**Calculated density and mean nearest-neighbour distance for crystals of space group P6_3/mmc**

Calculated with MACE-MPA-0 in MACE: density and mean nearest-neighbour distance for 18 crystals of space group P6_3/mmc. Mean atomic mass is taken from the formula alone.

```
crystal  mean atomic mass (u)  density (g/cm³)  mean nearest-neighbour distance (Å)
Cs2Se                  114.93             4.36                                 3.68
GaPb3                  172.83             9.89                                 3.40
Mg3Sn                   47.91             3.49                                 3.16
Sc2In                   68.24             4.86                                 3.00
InAg2                  110.19             9.25                                 2.84
HfPd3                  124.44            12.77                                 2.81
SrIn2P2                 75.84             4.68                                 2.75
ZrOs2                  157.23            15.35                                 2.73
BaMnS3                  57.69             4.34                                 2.55
ZrAlNi2                 58.90             6.65                                 2.52
TiSi                    37.98             3.05                                 2.50
CoPtSi                  94.03            12.30                                 2.43
SrSnO3                  50.87             5.38                                 2.26
MoC                     53.98             8.70                                 2.19
AlC                     19.50             2.87                                 2.03
TaB2                    67.52            11.51                                 1.96
YAlO3                   32.78             4.51                                 1.95
CrB2                    24.54             5.20                                 1.86
```

- Of all entries, ZrOs2 has the highest density, 15.35 g/cm³, and AlC the lowest density, 2.87 g/cm³.
- Mean atomic mass tends to be higher where density is higher.
- One exception: the density of MoC is higher than that of Cs2Se, 8.70 g/cm³ against 4.36 g/cm³, yet its mean atomic mass, 53.98 u, is lower than 114.93 u.
- The lower density of Cs2Se comes from a larger volume per atom (43.8 Å³, against 10.3 Å³ for MoC), which more than makes up for its heavier atoms.